Table of work function and density of states near the Fermi level for films that contain nickel

This table contains 15 films that contain nickel. Their work function and density of states near the Fermi level were computed with PBE in SIESTA. Relaxation of the crystal structures had been carried out with PBEsol before these calculations.

```
crystal           crystal structure    film  work function (eV)  DOS within 0.2 eV of the Fermi level (states/eV per atom)
CoNiSi4(101)                 P4/mmm   9.2 Å                 4.9                                                        0.2
Ni2Pd3PtSi3(010)               Amm2   5.3 Å                 4.5                                                        0.3
NiSi(001)                      Pnma  11.0 Å                 4.2                                                        0.4
NiPtSiGe(100)                Pmn2_1   7.0 Å                 4.6                                                        0.5
AlNi(110)                 CsCl type  10.1 Å                 4.6                                                        0.5
NiPdSiGe(100)                Pmn2_1   3.4 Å                 4.5                                                        0.5
NiSe(11-20)                     R3m  14.8 Å                 4.8                                                        0.5
TiNiGe2(010)                 Pmn2_1  11.5 Å                 3.7                                                        0.5
CaNi2Ge2(100)                I4/mmm   8.1 Å                 3.8                                                        0.6
In3Ni2(0001)                  P-3m1   5.3 Å                 4.1                                                        0.6
Ni6SiSe2(100)                  I4mm   7.1 Å                 4.5                                                        0.9
NiMo(110)                    P4/mmm  11.1 Å                 4.0                                                        1.0
VNi2(100)                      Immm   6.2 Å                 4.0                                                        1.2
CoNiPt(100)                  P4/nmm   5.3 Å                 5.0                                                        1.4
CoNiPdPt(110)                  P4mm   5.6 Å                 4.8                                                        1.5
```

No consistent connection is found here between work function and density of states near the Fermi level. For the 3 crystals that contain cobalt, the mean density of states near the Fermi level amounts to 1.0 states/eV per atom. For all others it is 0.6 states/eV per atom.